Collected here are the maximum atomic spin moment and maximum gap near the Fermi level of 11 aluminium vacancies. None of the values is taken from experiment, since each was obtained in an HSE06 calculation with VASP. The geometries entering the calculations had been obtained earlier by relaxation with PBEsol.

```
crystal    crystal structure                                                                  defect  max. spin moment of an atom (μB)  max. gap near the Fermi level (eV)
AlSb                wurtzite  Al vacancy, +0.8% biaxial strain in the (0001) plane, cell of 35 atoms                               0.3                                 0.8
Al3InN4                 P3m1                              Al vacancy (site 2 of 3), cell of 31 atoms                               0.6                                 0.7
Al7AsP6                   Cm                              Al vacancy (site 3 of 7), cell of 41 atoms                               0.3                                 1.0
LiAlO2                  R-3m                                            Al vacancy, cell of 51 atoms                               0.4                                 6.9
Al5SbAs3P                 Cm                     Al vacancy (next to 2 As and 2 P), cell of 29 atoms                               0.2                                 1.1
Al2GaN3                 P3m1                              Al vacancy (site 4 of 4), cell of 47 atoms                               0.5                                 1.6
Al4As3P                 Amm2                             Al vacancy (next to 4 As), cell of 63 atoms                               0.3                                 1.0
GaAl3N4                P-43m                                            Al vacancy, cell of 31 atoms                               0.5                                 2.3
Al2SeS                     –             Al vacancy (next to 1 Al and 3 Se), sheet, cell of 35 atoms                               0.1                                 2.1
ScAlInN3                P3m1                              Al vacancy (site 1 of 2), cell of 35 atoms                               0.4                                 1.6
Al2GaInO6                 Cm                              Al vacancy (4-fold site), cell of 29 atoms                               0.7                                 2.0
```

The maximum gap near the Fermi level of the Al vacancy in LiAlO2, 6.9 eV, is the largest in the set, whereas that of the Al vacancy in Al3InN4, 0.7 eV, is the smallest. Sorting the crystals by maximum atomic spin moment does not bring their maximum gap near the Fermi level into any recognizable order.